The following table contains the density of states near the Fermi level, outward shift of the neighbours and maximum shift of a host atom of 13 point defects in crystals that contain boron. None of the values are measured. They were obtained from calculations with PBEsol in VASP.

| crystal | crystal structure | defect | DOS within 0.4 eV of the Fermi level (states/eV per atom) | mean outward shift of neighbours (Å) | max. shift of a host atom (Å) |
|---|---|---|---|---|---|
| Ti2TaNbB8 | Pmmm | B vacancy (site 2 of 2), cell of 23 atoms | 0.174 | 0.00 | 0.04 |
| AlB2As2P | P3m1 | B-on-P antisite (site 1 of 2), cell of 48 atoms | 0.090 | -0.17 | 0.19 |
| LaCo2B2 | I4/mmm | Co vacancy, cell of 24 atoms | 0.512 | -0.24 | 0.31 |
| OsB2 | Pmmn | Os vacancy, cell of 23 atoms | 0.239 | -0.08 | 0.13 |
| MoB | Cmcm | Mo vacancy, cell of 27 atoms | 0.409 | -0.06 | 0.08 |
| TaMnB4 | R3m | Ta-on-Mn antisite, +1% biaxial strain in the (0001) plane, cell of 24 atoms | 0.337 | 0.07 | 0.13 |
| GaBSbN | P3m1 | Ga vacancy, cell of 35 atoms | 0.125 | 0.41 | 0.41 |
| Ti4BS2N | P-3m1 | Ti vacancy (6-fold site), cell of 31 atoms | 0.421 | -0.03 | 0.06 |
| RuB2 | Pmmn | B vacancy, cell of 23 atoms | 0.208 | -0.08 | 0.10 |
| GaBSb2 | R3m | Ga-on-B antisite, cell of 28 atoms | 0.104 | 0.26 | 0.28 |
| TiTaB4 | P6/mmm | Ta vacancy, cell of 23 atoms | 0.162 | -0.04 | 0.04 |
| LaNi2B2C | I4/mmm | Ni-on-B antisite, cell of 30 atoms | 0.395 | 0.35 | 0.35 |
| VReB4 | P-6m2 | Re vacancy, cell of 23 atoms | 0.455 | 0.02 | 0.03 |

The values of density of states near the Fermi level span the interval between the B-on-P antisite in AlB2As2P, at 0.090 states/eV per atom, and the Co vacancy in LaCo2B2, at 0.512 states/eV per atom. Knowing the maximum shift of a host atom of a crystal in this table does not allow a reliable guess at its density of states near the Fermi level.